# Density of states near the Fermi level, degree of spin polarisation near the Fermi level and maximum atomic spin moment of crystals of space group R3: calculated values

Using VASP 6.6.1 at the optB88-vdW level, the density of states near the Fermi level, degree of spin polarisation near the Fermi level and maximum atomic spin moment were worked out for 7 crystals of space group R3, as the table shows. The structures used here had first been relaxed with PBEsol. No calculation was needed for the mean atomic mass, which followed from each formula.

```
crystal     DOS within 0.2 eV of the Fermi level (states/eV per atom)  mean atomic mass (u)  degree of spin polarisation (%)  max. spin moment of an atom (μB)
Co3RuSi4                                                          0.6                  48.8                             35.7                             0.244
ZnCo4Ge3                                                          0.6                  64.9                             37.5                             0.541
GaCo4Ge3                                                          0.7                  65.4                             49.7                             0.272
InCo4Ge3                                                          0.8                  71.1                             50.5                             0.278
AlCo4Ge3                                                          0.7                  60.1                             51.3                             0.305
MnCo3Sn3Pb                                                        0.8                  99.4                             51.5                             2.456
MnCo3Si3Pb                                                        0.6                  65.4                             54.6                             1.473
```

The maximum atomic spin moment ranged from 0.244 μB for Co3RuSi4 to 2.456 μB for MnCo3Sn3Pb. Crystals with a larger maximum atomic spin moment mostly had a higher degree of spin polarisation near the Fermi level as well. The tendency did not hold for ZnCo4Ge3 and InCo4Ge3. Although ZnCo4Ge3 had the larger maximum atomic spin moment, 0.541 μB against 0.278 μB, its degree of spin polarisation near the Fermi level was lower (37.5 % against 50.5 %). Averaged over the 4 crystals that contain germanium, the maximum atomic spin moment came to 0.349 μB. For the others it was 1.391 μB.